Each of the 8 films that contain aluminium in this table has its electron affinity, ionisation energy and band gap from a PBEsol calculation run in the unnamed plane-wave code.

```
crystal            crystal structure    film  electron affinity (eV)  ionisation energy (eV)  band gap (eV)
AlIn2Cu3O6(010)                 C2/m   9.5 Å                    3.85                    4.21           0.36
Al3Ga2Sb5(100)                    C2  14.6 Å                    4.19                    4.57           0.38
NaLiAl2Se4(010)               C222_1   9.6 Å                    3.47                    4.60           1.13
AlGaInSb3(100)                  Imm2   4.4 Å                    3.95                    4.86           0.91
AlGaIn2Sb4(11-20)               P3m1   8.9 Å                    3.89                    4.87           0.98
AlP(110)                 zinc blende   5.8 Å                    5.26                    5.59           0.33
AlAsN2O(010)                      Cc   8.7 Å                    4.27                    6.40           2.12
NbAlO4(100)                     P2_1   9.7 Å                    4.97                    7.51           2.54
```

Crystals with a higher ionisation energy tend to have a larger electron affinity as well. AlGaIn2Sb4(11-20) and Al3Ga2Sb5(100) do not fit the pattern. The ionisation energy of AlGaIn2Sb4(11-20), 4.87 eV, is higher than that of Al3Ga2Sb5(100), 4.57 eV, but its electron affinity is smaller: 3.89 eV versus 4.19 eV. Those that contain oxygen, 3 in all, reach a mean ionisation energy of 6.04 eV, while the remaining crystals average 4.90 eV.